Point defects in crystals that contain sodium and their calculated maximum shift of a host atom and defect formation energy

Calculated values of the maximum shift of a host atom and defect formation energy are reported here for 8 point defects in crystals that contain sodium. All calculations used SevenNet-l3i5 as implemented in SevenNet 0.13.0.

| crystal | crystal structure | defect | max. shift of a host atom (Å) | defect formation energy (eV) |
|---|---|---|---|---|
| NaLiY2O4 | P2_1 | Li-on-Na antisite, cell of 32 atoms | 0.1 | −0.6 |
| Na2S | antifluorite | Na vacancy, cell of 47 atoms | 0.2 | 0.1 |
| Ba6NaLiN2 | P-6m2 | Ba interstitial, cell of 31 atoms | 3.8 | 0.7 |
| NaCuO | I4/mmm | Cu interstitial, cell of 37 atoms | 0.2 | 1.0 |
| NaAgTe | P4/nmm | Te interstitial, cell of 25 atoms | 1.0 | 1.4 |
| NaZnAs | P4/nmm | As-on-Na antisite, cell of 24 atoms | 0.3 | 2.0 |
| BaNaCeAsO6 | F-43m | Na vacancy, cell of 39 atoms | 0.1 | 3.2 |
| NaCNO | R3m | Na vacancy, cell of 31 atoms | 0.4 | 3.9 |

Comparing defect formation energy with maximum shift of a host atom across the table reveals no clear trend. The highest defect formation energy in the table belongs to the Na vacancy in NaCNO (3.9 eV). The lowest belongs to the Li-on-Na antisite in NaLiY2O4 (−0.6 eV).

Only neutral defects are treated here, and the energies assume exchange of atoms with the pure elements.